# Volume per atom and density of crystals that contain nitrogen

Calculations with PBE, run in VASP 6.6.1, supplied the volume per atom and density of the 11 crystals that contain nitrogen collected in the table below. One column stands apart: the mean atomic mass is read off the formula, not obtained from the calculations.

```
crystal            mean atomic mass (u)  volume per atom (Å³)  density (g/cm³)
Si3N4 (Pm-3m)                        20                  7.98              4.2
Al15N15O (Cm)                        20                 10.98              3.1
SiN2 (P6_3/mmc)                      19                 11.66              2.7
Li3Si2N3 (Cmc2_1)                    15                 11.72              2.1
TaAl2N3 (Cmc2_1)                     46                 12.02              6.4
SiN (R3m)                            21                 12.30              2.8
Be3W2N (P4mm)                        68                 13.23              8.6
GdN (CsCl type)                      86                 13.99             10.2
AgPtC2N2 (Immm)                      59                 14.57              6.7
CaGe4N (P-6m2)                       57                 19.15              5.0
Zn2SnN3 (R-3m)                       49                 21.03              3.8
```

The largest volume per atom in the table belongs to Zn2SnN3, at 21.03 Å³, while Si3N4 sits at the other end with 7.98 Å³. Broadly speaking, a larger volume per atom goes hand in hand with a higher mean atomic mass in this table.

Not every crystal follows suit. Although Zn2SnN3 exceeds Be3W2N in volume per atom, with 21.03 Å³ against 13.23 Å³, its mean atomic mass of 49 u is lower than that of Be3W2N, which is 68 u. Another counterexample comes from Li3Si2N3 and Si3N4. Although Li3Si2N3 has a larger volume per atom (11.72 Å³ versus 7.98 Å³), its mean atomic mass is lower than that of Si3N4, at 15 u against 20 u. Averaged over the 4 crystals that contain silicon, the volume per atom comes to 10.92 Å³. The remaining crystals average 15.00 Å³.

It is typical for PBE to give slightly larger volumes than measured, and the densities are correspondingly a little too low.